# Calculated degree of spin polarisation near the Fermi level, maximum atomic spin moment, density and formation energy of crystals of space group Pmm2

The table lists the degree of spin polarisation near the Fermi level, maximum atomic spin moment, density and formation energy of 9 crystals of space group Pmm2, calculated with PBEsol in VASP.

| crystal | degree of spin polarisation (%) | max. spin moment of an atom (μB) | density (g/cm³) | formation energy (eV/atom) |
|---|---|---|---|---|
| Mn2Co3Pt3 | 17.15 | 2.936 | 14.34 | -0.089 |
| Co2AgIr | 38.82 | 1.806 | 13.15 | 0.363 |
| MnNiPd2 | 4.78 | 3.511 | 10.23 | -0.039 |
| Co6PdRu | 21.61 | 1.657 | 10.20 | 0.137 |
| Co6NiPd | 69.03 | 1.676 | 9.81 | 0.052 |
| Fe2NiPd | 65.85 | 2.690 | 9.55 | 0.031 |
| BaCrTeS | 99.32 | 3.533 | 5.25 | -0.977 |
| MnPdS2 | 44.03 | 3.533 | 5.14 | -0.355 |
| MgCrPBr | 100.00 | 3.531 | 3.19 | -0.284 |

The highest formation energy in the table belongs to Co2AgIr (0.363 eV/atom), the lowest to BaCrTeS (-0.977 eV/atom). On the whole, as formation energy rises, maximum atomic spin moment falls, with some departures.

Co2AgIr goes against this: its formation energy is higher than that of Co6PdRu (0.363 eV/atom against 0.137 eV/atom), yet its maximum atomic spin moment is larger (1.806 μB against 1.657 μB). The mean formation energy is 0.116 eV/atom among the 4 crystals that contain cobalt and -0.325 eV/atom among the rest.